Listed below are the outward shift of the neighbours and maximum shift of a host atom of 9 point defects in crystals that contain manganese. All values were calculated with PET-OMat-S in UPET 0.3.1.

```
crystal	crystal structure	defect	mean outward shift of neighbours (Å)	max. shift of a host atom (Å)
Mn2SeS	R-3m	Mn vacancy, cell of 27 atoms	0.100	0.1
Mn2In2O7	Fd-3m	Mn-on-In antisite, cell of 44 atoms	-0.133	0.1
Ta2V3Mn	R-3m	Mn-on-Ta antisite, cell of 24 atoms	-0.012	0.0
MnCoB2	I-4m2	B vacancy (site 2 of 2), cell of 31 atoms	-0.044	0.1
MnCo2Ni	Pmm2	Ni-on-Co antisite (next to 6 Co, 4 Mn and 2 Ni), cell of 32 atoms	0.006	0.0
MnCrB2	Amm2	Cr vacancy, cell of 23 atoms	-0.037	0.0
LaMnSi2	Cmcm	Si vacancy (3-fold site), cell of 31 atoms	0.018	0.1
MnP	Pnma	Mn vacancy, cell of 31 atoms	-0.050	0.1
MnGaCo2	Heusler	Ga-on-Co antisite, cell of 32 atoms	0.068	0.1
```

The outward shift of the neighbours is largest for the Mn vacancy in Mn2SeS (0.100 Å) and smallest for the Mn-on-In antisite in Mn2In2O7 (−0.133 Å). No clear relation between maximum shift of a host atom and outward shift of the neighbours appears in these data.